## Table of density and shear modulus for crystals that contain scandium

UPET 0.3.1 was used to calculate density and shear modulus at the PET-OMat-S level for 11 crystals that contain scandium, and the table reports the values obtained.

| crystal | density (g/cm³) | shear modulus (GPa) |
|---|---|---|
| Sc2AlN3 (P2_1/m) | 4.171 | 139.13 |
| YScAlN3 (Pmmm) | 4.769 | 115.16 |
| Y3Sc3AlN7 (R3m) | 5.021 | 113.46 |
| YScGaInN4 (P2/m) | 6.227 | 100.10 |
| ScAl4GaN6 (Cm) | 3.724 | 97.57 |
| ScTaRu2Si2 (Pmn2_1) | 8.692 | 83.75 |
| LaScIr4 (F-43m) | 14.482 | 60.14 |
| Sc4AlInRu2 (Pmmm) | 5.764 | 51.66 |
| ScTaPd2Ge2 (R3m) | 8.615 | 42.22 |
| ScSi3 (Cu3Au type) | 3.454 | 27.97 |
| ScAlBr5Cl (P1) | 3.841 | 20.37 |

The largest value of density is found for LaScIr4, the smallest for ScSi3. The two values are 14.482 g/cm³ and 3.454 g/cm³. The values of shear modulus and density in the table are not related in a clear way. Averaged over the 6 crystals that contain aluminium, the density is 4.548 g/cm³. Averaged over the rest, it is 8.294 g/cm³.